### Density and volume per atom of crystals of space group P4/mmm, calculated values

For 13 crystals of space group P4/mmm, we calculated the density and volume per atom with PBE, using ABINIT 10.8.3. The results are given below.

| crystal | density (g/cm³) | volume per atom (Å³) |
|---|---|---|
| GeSnS2 | 4.674 | 22.69 |
| AgPt | 15.144 | 16.61 |
| LiAs | 4.167 | 16.31 |
| TaNbRu2 | 12.276 | 16.10 |
| BaZr2PbO6 | 6.932 | 14.92 |
| Ba2TaInO6 | 7.468 | 14.82 |
| NbAlRu2 | 9.029 | 14.81 |
| Ba2TaGaO6 | 7.561 | 13.65 |
| Ba2TaAlO6 | 7.304 | 13.15 |
| ZrHfN2 | 10.341 | 11.95 |
| HfTaC2 | 13.469 | 11.82 |
| ScAlN2 | 4.080 | 10.17 |
| LiCuH2 | 4.096 | 7.35 |

Ordering the crystals by density does not produce a recognizable trend in the volume per atom. Density equals the mean atomic mass divided by the volume per atom. With mass in u and volume in Å³, multiplying by 1.6605 gives g/cm³. LiAs and LiCuH2 have nearly the same density (4.167 g/cm³ and 4.096 g/cm³) but clearly different values of the volume per atom (16.31 Å³ and 7.35 Å³).